### Outward shift of the neighbours, gap between filled and empty levels and maximum shift of a host atom of point defects in crystals that contain oxygen

Each row gives outward shift of the neighbours, gap between filled and empty levels and maximum shift of a host atom for one of 11 point defects in crystals that contain oxygen. The values come from r2SCAN+rVV10 calculations in the unnamed code.

| crystal | crystal structure | defect | mean outward shift of neighbours (Å) | gap between filled and empty levels (eV) | max. shift of a host atom (Å) |
|---|---|---|---|---|---|
| CrO3 | Ama2 | O vacancy (site 1 of 3), cell of 31 atoms | 1.24 | 0.557 | 1.26 |
| ZrTiPb2O6 | P4mm | O vacancy (next to 1 Ti), cell of 29 atoms | 0.47 | 0.908 | 0.69 |
| MgZn3Cd2O6 | Cm | Cd-on-Zn antisite (site 1 of 3), cell of 36 atoms | 0.18 | 0.825 | 0.20 |
| BaAg2O2 | I4_1/amd | Ag vacancy, cell of 29 atoms | 0.18 | 0.000 | 0.20 |
| Mg6NiO8 | Fm-3m | O vacancy (6-fold site), cell of 59 atoms | 0.15 | 0.000 | 0.15 |
| CoAgO2 | P6_3/mmc | Co vacancy, cell of 31 atoms | 0.12 | 0.195 | 0.14 |
| Ti3O | P-31c | O vacancy (site 2 of 2), cell of 47 atoms | 0.01 | 0.000 | 0.02 |
| MgZn2O3 | Cm | Zn-on-Mg antisite (site 2 of 2), cell of 36 atoms | 0.01 | 1.829 | 0.02 |
| Zr2HfTiO8 | I-42m | Hf-on-Zr antisite, cell of 48 atoms | -0.01 | 3.901 | 0.01 |
| ScAl3O6 | R3 | O vacancy (site 1 of 2), cell of 39 atoms | -0.01 | 2.922 | 0.05 |
| TiO2 | Fd-3m | O vacancy, cell of 23 atoms | -0.12 | 1.000 | 0.15 |

The O vacancy in CrO3 and the O vacancy in TiO2 mark the two ends of the outward shift of the neighbours range. The value is 1.24 Å for the O vacancy in CrO3 and -0.12 Å for the O vacancy in TiO2. In most cases, the crystal with the larger maximum shift of a host atom also has the larger outward shift of the neighbours. The O vacancy in TiO2 and the O vacancy in Ti3O go against this tendency. The O vacancy in TiO2 has the larger maximum shift of a host atom of the two (0.15 Å against 0.02 Å). Yet its outward shift of the neighbours is smaller: -0.12 Å against 0.01 Å.